**Crystals that contain tin compared by density, maximum zone-centre phonon frequency without LO shift, mean nearest-neighbour distance and minimum optical phonon frequency**

Here we compare 7 crystals that contain tin by their density, maximum zone-centre phonon frequency without LO shift, mean nearest-neighbour distance and minimum optical phonon frequency. All values come from calculations with PBEsol in the unnamed plane-wave code.

\begin{tabular}{lrrrrr}
\hline
crystal & structure & density (g/cm³) & max. phonon at Γ, no LO shift (cm⁻¹) & mean nearest-neighbour distance (Å) & min. optical phonon at Γ (cm⁻¹) \\
\hline
SnB3 & R-3m & 5.3 & 795 & 1.8952 & 137.2 \\
SnO2 & I4\_1/amd & 6.1 & 721 & 2.0630 & 144.5 \\
In2Sn3O6 & I4/mmm & 6.7 & 582 & 2.1460 & -160.9 \\
Si4Sn & R3m & 3.4 & 478 & 2.3930 & 45.0 \\
Sn7C & P-43m & 6.0 & 432 & 2.4886 & 35.8 \\
Cu5Sn & R32 & 9.3 & 236 & 2.5916 & 79.7 \\
CuAu5Sn6 & C2/m & 11.1 & 205 & 2.7356 & 31.6 \\
\hline
\end{tabular}

Ranking by maximum zone-centre phonon frequency without LO shift gives the ranking by mean nearest-neighbour distance in reverse, with no exceptions. The lowest maximum zone-centre phonon frequency without LO shift belongs to CuAu5Sn6 (205 cm⁻¹), the highest maximum zone-centre phonon frequency without LO shift to SnB3 (795 cm⁻¹). The table lists imaginary frequencies as negative numbers. Any such value shows that the structure, as given, is not stable.